## Calculated mean nearest-neighbour distance, minimum optical phonon frequency and maximum zone-centre phonon frequency without LO shift of crystals that contain gold

For 11 crystals that contain gold, the mean nearest-neighbour distance, minimum optical phonon frequency and maximum zone-centre phonon frequency without LO shift were computed with r2SCAN using GPAW, and the results are collected in the following table.

| crystal | mean nearest-neighbour distance (Å) | min. optical phonon at Γ (cm⁻¹) | max. phonon at Γ, no LO shift (cm⁻¹) |
|---|---|---|---|
| Al2Au (antifluorite) | 2.607 | 231 | 263 |
| SrAuSi3 (I4mm) | 2.680 | 105 | 351 |
| NbAu2 (P6/mmm) | 2.720 | 52 | 172 |
| Au3Pb (Fm-3m) | 2.986 | 67 | 88 |
| Ti3Au (Pm-3n) | 2.620 | 106 | 318 |
| Na3Au (Fm-3m) | 3.144 | 69 | 171 |
| ZnAu2SiS4 (I-4) | 2.266 | -37 | 477 |
| MgAuSb (half-Heusler) | 2.807 | 120 | 195 |
| AlGaAu (half-Heusler) | 2.615 | 162 | 233 |
| LuAuSn (half-Heusler) | 2.861 | 132 | 142 |
| LiMgAuSn (F-43m) | 2.874 | 102 | 302 |

The mean nearest-neighbour distances range from 2.266 Å for ZnAu2SiS4 to 3.144 Å for Na3Au. When the crystals are compared in pairs, the one with the larger mean nearest-neighbour distance usually has the lower maximum zone-centre phonon frequency without LO shift. This does not hold for SrAuSi3 compared with Al2Au. With a larger mean nearest-neighbour distance, 2.680 Å versus 2.607 Å, SrAuSi3 nonetheless has a higher maximum zone-centre phonon frequency without LO shift, 351 cm⁻¹ versus 263 cm⁻¹. Similarly, the results for LiMgAuSn and NbAu2 do not fit the tendency. With 2.874 Å and 2.720 Å, respectively, the mean nearest-neighbour distance is larger for LiMgAuSn, but the maximum zone-centre phonon frequency without LO shift of LiMgAuSn, 302 cm⁻¹, is higher than that of NbAu2, 172 cm⁻¹. The mean nearest-neighbour distance hardly distinguishes LuAuSn from LiMgAuSn, at 2.861 Å and 2.874 Å, whereas their maximum zone-centre phonon frequencies without LO shift differ markedly, 142 cm⁻¹ against 302 cm⁻¹. A negative entry in the phonon frequency table is to be read as an imaginary frequency, which shows that the structure is unstable in this form.